## Data set of films that contain gallium with surface energy and mean nearest-neighbour distance

This table lists 10 films that contain gallium with their surface energy and mean nearest-neighbour distance. All values were calculated with PET-OMAD-S in UPET.

```
crystal          crystal structure    film  surface energy (J/m²)  mean nearest-neighbour distance (Å)
GaAlSb2(11-20)                 R3m   8.8 Å                   0.56                               2.6457
Ga3Ge2(10-11)                 R-3m   5.3 Å                   0.41                               2.6056
GaAgTeSe(010)                   Cc   8.6 Å                   0.29                               2.5096
GaAlAs2(010)                    Cm  17.9 Å                   0.65                               2.4404
Al3GaInAs5(100)               Imm2   4.1 Å                   0.60                               2.4356
Ga2InP3(10-10)              P6_3mc   6.8 Å                   0.65                               2.3507
GaBSbAs(11-20)                 R3m   3.8 Å                   0.65                               2.1592
Al2GaAs2N(100)                Imm2   7.6 Å                   0.66                               2.0626
Ga2CS(11-20)                   R3m  10.5 Å                   1.02                               2.0326
GaAlN2(11-20)                 R-3m   5.8 Å                   2.35                               1.9310
```

Of all entries, GaAlSb2(11-20) has the largest mean nearest-neighbour distance (2.6457 Å) and GaAlN2(11-20) the smallest (1.9310 Å). Crystals with a larger mean nearest-neighbour distance mostly have a lower surface energy, though not every pair follows this. Not every pair follows this. GaAlSb2(11-20) has a larger mean nearest-neighbour distance than GaAgTeSe(010), 2.6457 Å against 2.5096 Å, yet its surface energy is higher: 0.56 J/m² against 0.29 J/m².